For 7 crystals that contain oxygen we compute the band gap on the k-point mesh, maximum atomic spin moment and volume per atom with PBE+U, using VASP 6.6.1, and collect the results in the table below. Zero stands for any gap under 0.1 eV. The mean atomic mass does not come from the calculations. It follows directly from the formula.

| crystal | gap on the k-point mesh (eV) | mean atomic mass (u) | max. spin moment of an atom (μB) | volume per atom (Å³) |
|---|---|---|---|---|
| Rb2Mn2NiO4 (C2/c) | 1.26 | 44.8 | 4.5 | 17.0 |
| Na3FeP2O8 (C2/c) | 2.43 | 22.5 | 4.4 | 11.8 |
| BaCrInO4 (P-6) | 2.17 | 52.6 | 3.0 | 13.5 |
| CrCo5O8 (R-3m) | 1.93 | 33.9 | 2.9 | 9.9 |
| Ba3TiV2O9 (P-3m1) | 0.28 | 47.0 | 2.2 | 13.4 |
| Ba2HfCrO6 (I4/mmm) | 0.46 | 60.1 | 2.1 | 13.5 |
| Ca2V2O6F (P1) | 1.42 | 27.0 | 1.0 | 11.9 |

Crystals with a larger volume per atom mostly have a higher mean atomic mass as well. One exception concerns Rb2Mn2NiO4 and BaCrInO4: Rb2Mn2NiO4 has the larger volume per atom, 17.0 Å³ compared with 13.5 Å³, but its mean atomic mass, 44.8 u, is lower than the 52.6 u of BaCrInO4. The volume per atom spans a range from 9.9 Å³ for CrCo5O8 to 17.0 Å³ for Rb2Mn2NiO4.